Crystals of the Cu3Au type: Young's modulus, Debye temperature and mean nearest-neighbour distance

This table gathers the Young's modulus, Debye temperature and mean nearest-neighbour distance of 14 crystals of the Cu3Au type, all computed at the PBEsol level with SIESTA 5.4.2.

```
crystal  Young's modulus (GPa)  elastic Debye temperature (K)  mean nearest-neighbour distance (Å)
YTl3                     53.39                         149.96                               3.3112
LaTl3                    57.89                         154.35                               3.4032
NaIn3                    35.47                         169.08                               3.2860
NiAu3                    89.82                         182.87                               2.8031
CuAu3                   100.17                         193.56                               2.8150
LaIn3                    79.60                         225.64                               3.3320
InPt3                   208.13                         273.84                               2.8289
LaGa3                   100.68                         290.21                               3.1132
GaPt3                   253.39                         309.46                               2.7547
Cu3Pt                   167.20                         315.60                               2.5915
MnPd3                   180.87                         343.56                               2.7240
NbZn3                   218.16                         440.27                               2.7327
Al3Ni                   126.82                         467.37                               2.6868
TiNi3                   283.36                         539.50                               2.5061
```

The table points to an inverse tendency: the mean nearest-neighbour distance mostly declines as the Debye temperature grows. One departure from the rule concerns LaGa3 and NiAu3. Although LaGa3 has the higher Debye temperature (290.21 K, compared with 182.87 K), its mean nearest-neighbour distance of 3.1132 Å is larger than the 2.8031 Å of NiAu3. The spread in mean nearest-neighbour distance is bounded by TiNi3, at 2.5061 Å, and LaTl3, at 3.4032 Å.